## Crystals of space group P2/m that contain selenium: lattice parameter b and formation energy

This table holds 11 crystals of space group P2/m that contain selenium. For each one it gives the lattice parameter b and formation energy, as calculated with rVV10 in the unnamed code.

```
crystal     b (Å)  formation energy (eV/atom)
ZrSeS       3.758                      -1.507
ZrMoSe4     3.592                      -0.776
TiPtSe2S2   3.608                      -0.770
HfPtSe4     3.812                      -0.735
TiIrSe4     3.682                      -0.620
HfPtTe2Se2  3.897                      -0.611
TaPtSe4     3.710                      -0.431
VSnSe4      3.630                      -0.414
PtSnSe4     3.891                      -0.350
PtMoSe4     3.609                      -0.234
IrMoSe4     3.630                      -0.193
```

The lattice parameter b does not follow the formation energy in any clear way here. Group the crystals that contain molybdenum. There are 3 of them, with a mean lattice parameter b of 3.610 Å. The others average 3.748 Å. The lattice parameter b ranges from 3.592 Å for ZrMoSe4 to 3.897 Å for HfPtTe2Se2.